# Crystals of space group P6_3mc compared by volumes per atom

We calculated the volumes per atom of 8 crystals of space group P6_3mc with PBE+D3(BJ) in VASP, and the table summarizes the results. Keep in mind that the mean atomic mass is taken from the formula and is not an outcome of the calculations.

```
crystal  volume per atom (Å³)  mean atomic mass (u)
ZnS                      19.5                  48.7
C                         8.8                  12.0
AgI                      31.1                 117.4
GaGeTe                   27.5                  90.0
SnS2                     22.6                  60.9
SnSe2                    25.5                  92.2
AlP                      18.5                  29.0
SnTe2                    30.4                 124.6
```

Of all the crystals listed, AgI has the largest volume per atom, at 31.1 Å³. The smallest value belongs to C, at 8.8 Å³. Crystals with a higher mean atomic mass mostly have a larger volume per atom as well, though this is a tendency and not a strict rule. Compare SnSe2 with GaGeTe. Although SnSe2 has the higher mean atomic mass (92.2 u versus 90.0 u), its volume per atom of 25.5 Å³ is smaller than the 27.5 Å³ of GaGeTe. The series SnS2 22.6 Å³, SnSe2 25.5 Å³, SnTe2 30.4 Å³ replaces one element by the next one down its group each time. The volume per atom goes up at each step.